Calculations with Elk at the WC+SOC level furnish the Fermi velocity and density of states near the Fermi level of the 13 elemental crystals collected in the following table. All structures had been relaxed beforehand at the PBEsol level.

| crystal | structure | mean Fermi velocity (×10⁵ m/s) | DOS within 0.2 eV of the Fermi level (states/eV per atom) |
|---|---|---|---|
| Ag | hcp | 13.0 | 0.288 |
| Au | I4/mmm | 13.1 | 0.299 |
| Cu | hcp | 9.6 | 0.328 |
| Sn | I4/mmm | 15.1 | 0.538 |
| Cr | bcc | 5.4 | 0.680 |
| Hf | hcp | 3.3 | 0.854 |
| Ru | fcc | 6.9 | 1.046 |
| Mo | fcc | 5.5 | 1.231 |
| Rh | fcc | 6.1 | 1.276 |
| Ta | bcc | 6.0 | 1.360 |
| Pt | fcc | 4.0 | 1.590 |
| Lu | hcp | 2.9 | 1.654 |
| Pd | fcc | 2.9 | 2.060 |

There is a general tendency for the density of states near the Fermi level to be lower in those crystals whose Fermi velocity is higher. Compare Ta with Hf: the Fermi velocity is higher for Ta (6.0 ×10⁵ m/s, against 3.3 ×10⁵ m/s), whereas the density of states near the Fermi level is higher (1.360 states/eV per atom, against 0.854 states/eV per atom).